Antimony-doped crystals: density of states near the Fermi level and substitution energy

I ran 9 antimony-doped crystals through VASP at the PBEsol level. The table gives their density of states near the Fermi level and substitution energy.

| crystal | crystal structure | defect | DOS within 0.4 eV of the Fermi level (states/eV per atom) | substitution energy (eV) |
|---|---|---|---|---|
| Si5GeSnC5 | P3m1 | Sb-doped, cell of 36 atoms | 0.188 | 3.318 |
| WSiC2 | P3m1 | Sb-doped, cell of 32 atoms | 0.298 | 2.525 |
| PtIrSi2 | P2_1/m | Sb-doped, cell of 32 atoms | 0.173 | 1.685 |
| Hf3Ru3As2P | P-6 | Sb-doped, cell of 27 atoms | 0.481 | 1.165 |
| PdSi | Pnma | Sb-doped, cell of 32 atoms | 0.291 | 1.083 |
| NbH | I4/mmm | Sb-doped, cell of 32 atoms | 0.549 | 0.947 |
| CaSi | Cmcm | Sb-doped, cell of 32 atoms | 0.449 | -0.095 |
| Zr3Sn | Pm-3n | Sb-doped, cell of 32 atoms | 1.285 | -0.201 |
| Si5Ge5SnC | Pm | Sb-doped, cell of 24 atoms | 0.137 | -0.243 |

Sb-doped Si5GeSnC5 has the highest substitution energy, at 3.318 eV. Sb-doped Si5Ge5SnC has the lowest, at -0.243 eV. There is no clear trend between density of states near the Fermi level and substitution energy in these crystals. The 3 crystals that contain carbon have a mean substitution energy of 1.867 eV. The others average 0.764 eV. All defects here are neutral, and the energies refer to exchange of atoms with the pure elements.